Table of ionisation energy, band gap and electron affinity for films that contain aluminium

For 15 films that contain aluminium, the ionisation energy, band gap and electron affinity were calculated with HSE06 in VASP and collected in the table below. The structures used here had first been relaxed with PBEsol.

```
crystal              crystal structure                     film  ionisation energy (eV)  band gap (eV)  electron affinity (eV)
ScAlSi2O7(001)                       –   9 Å, Sc at the surface                     4.4          3.196                     1.2
YScAlN3(11-20)                    P3m1                    9.5 Å                     3.7          2.012                     1.7
ScAlN2(110)                     P4/mmm                   12.9 Å                     4.3          2.363                     1.9
Sc5Al3In2N10(11-20)                  –   8 Å, In at the surface                     4.2          1.205                     3.0
BaAl2Te4(100)                     I422                    8.5 Å                     6.0          2.857                     3.1
AlN(110)                     rock salt                    7.2 Å                     5.3          1.910                     3.4
Al5As4P(100)                     I-4m2                    4.0 Å                     6.1          2.679                     3.4
Al2PN(11-20)                      P3m1                    8.6 Å                     5.5          1.954                     3.5
AlGaInAs3(11-20)                  P3m1                    8.2 Å                     5.5          1.726                     3.8
AlCuTe2(110)                     I-42d                    8.5 Å                     5.6          1.604                     4.0
AlSb(110)                            –  13 Å, Sb at the surface                     5.3          1.233                     4.0
Al2SbP(11-20)                      R3m                    8.2 Å                     5.5          1.486                     4.1
Al2In2PN3(010)                      Cm                    5.3 Å                     6.0          1.860                     4.1
AlAs(110)                  zinc blende                   12.0 Å                     5.8          1.663                     4.2
Al2GaAs3(100)                    I-4m2                    6.0 Å                     5.7          0.851                     4.8
```

Where the band gap was larger, the electron affinity was mostly smaller. Al2In2PN3(010) and Sc5Al3In2N10(11-20) did not fit this. The band gap of Al2In2PN3(010) was larger (1.860 eV against 1.205 eV), but its electron affinity, 4.1 eV, was larger than the 3.0 eV of Sc5Al3In2N10(11-20). BaAl2Te4(100) compared with YScAlN3(11-20) is an exception too. Although the band gap of BaAl2Te4(100) is larger (2.857 eV against 2.012 eV), its electron affinity is larger: 3.1 eV against 1.7 eV. At the two ends of the range of band gap stood ScAlSi2O7(001) with 3.196 eV and Al2GaAs3(100) with 0.851 eV.